The table below lists the lattice parameter b and lattice parameter c of 7 crystals of space group Pnnm that contain carbon, as calculated with HSE06 in the unnamed plane-wave code.

| crystal | b (Å) | c (Å) |
|---|---|---|
| Hf2CN | 5.5107 | 3.1895 |
| Ti2CN | 5.1347 | 2.9598 |
| Nb2C | 5.5084 | 3.0563 |
| W2C | 5.2559 | 3.0114 |
| Zr2CN | 5.5696 | 3.2179 |
| Ta2C | 5.5068 | 3.0497 |
| Mo2C | 5.2202 | 2.9987 |

The ranking by lattice parameter b and the ranking by lattice parameter c were identical for all crystals in the table. The series Ti2CN 2.9598 Å, Zr2CN 3.2179 Å, Hf2CN 3.1895 Å differed only in one element, taken from successive rows of the same group, yet the lattice parameter c went up at some steps and down at others.